The table below collects the calculated volume per atom and density of 12 crystals of three elements, obtained with RPBE in Quantum ESPRESSO 7.5. Unlike the other columns, the mean atomic mass comes from the formula, not from the calculations.

\begin{tabular}{lrrrr}
\hline
crystal & structure & volume per atom (Å³) & mean atomic mass (u) & density (g/cm³) \\
\hline
In2PN & P-4m2 & 21.277 & 69 & 5.358 \\
Li2AgSn & Heusler & 18.222 & 60 & 5.478 \\
NaLuO2 & I4\_1/amd & 13.125 & 57 & 7.273 \\
ZrCo2Si2 & I4/mmm & 13.746 & 53 & 6.409 \\
SrSnO3 & cubic perovskite & 14.242 & 51 & 5.931 \\
ZrSiS & P4/nmm & 17.452 & 50 & 4.801 \\
Mn3GaN & Pm-3m & 10.970 & 50 & 7.525 \\
ZrTiN2 & P-6m2 & 11.039 & 42 & 6.284 \\
SrTiO3 & cubic perovskite & 12.516 & 37 & 4.869 \\
NaYO2 & I4\_1/amd & 14.242 & 36 & 4.194 \\
Al4PN3 & P-43m & 13.026 & 23 & 2.883 \\
MgAl2O4 & spinel & 9.938 & 20 & 3.396 \\
\hline
\end{tabular}

A higher mean atomic mass is, for the most part, accompanied by a larger volume per atom. Against this tendency, NaLuO2 has a higher mean atomic mass than ZrSiS (57 u against 50 u) but a smaller volume per atom (13.125 Å³ against 17.452 Å³). Of the crystals listed, In2PN has the largest volume per atom, 21.277 Å³, and MgAl2O4 the smallest, 9.938 Å³.